This record gives calculated density and band gap for 8 crystals that contain lead. The calculations were run in Quantum ESPRESSO with PBE.

```
crystal     structure  density (g/cm³)  band gap (eV)
Mg3PbF8          Cmmm            4.882          3.751
MgCd2PbO4        Amm2            6.213          0.982
SrZr2PbO6      P4/mmm            6.523          3.038
BaSrPb2          Amm2            6.637          0.000
MgPb             C2/m            7.199          0.000
SiPb        CsCl type            8.133          0.000
Zn2Hg2PbO5       C2/m            9.810          0.154
CrCoIrPb        F-43m           13.604          0.000
```

Crystals with a larger band gap generally had a lower density. Against the tendency, Zn2Hg2PbO5 shows a larger band gap than BaSrPb2 (0.154 eV vs. 0.000 eV), while its density is higher (9.810 g/cm³ vs. 6.637 g/cm³).